# Volume per atom and density of crystals that contain sodium

This table holds calculated volume per atom and density for 10 crystals that contain sodium. The method is MACE-MPA-0, the program MACE 0.3.16. Mean atomic masses are taken from the formulas, not from the calculations.

```
crystal,structure,volume per atom (Å³),mean atomic mass (u),density (g/cm³)
K2Na2IClO,I4mm,29.403,43.22,2.441
NaBiS2,Cccm,24.168,74.02,5.086
Na3Cu3P2,Pmmm,22.982,40.19,2.904
Na3Bi2PS6,P-3m1,22.709,59.19,4.328
Na4SnO3,Cc,17.350,32.33,3.095
Na5Li2AgO4,C2/m,14.906,25.06,2.792
Na4RhO4,I4/m,13.730,28.76,3.478
NaGe2N3,Cmc2_1,12.599,35.05,4.619
Na3LiAl4O8,C2,12.573,19.49,2.574
NaLiO2,P4/mmm,11.274,15.48,2.280
```

A larger volume per atom tends to go with a higher mean atomic mass. Exceptions exist. For Na5Li2AgO4, the volume per atom is 14.906 Å³ and the mean atomic mass 25.06 u, for NaGe2N3 they are 12.599 Å³ and 35.05 u, so the volume per atom of Na5Li2AgO4 is larger while its mean atomic mass is lower. The 3 crystals that contain lithium have a mean volume per atom of 12.918 Å³, the others one of 20.420 Å³.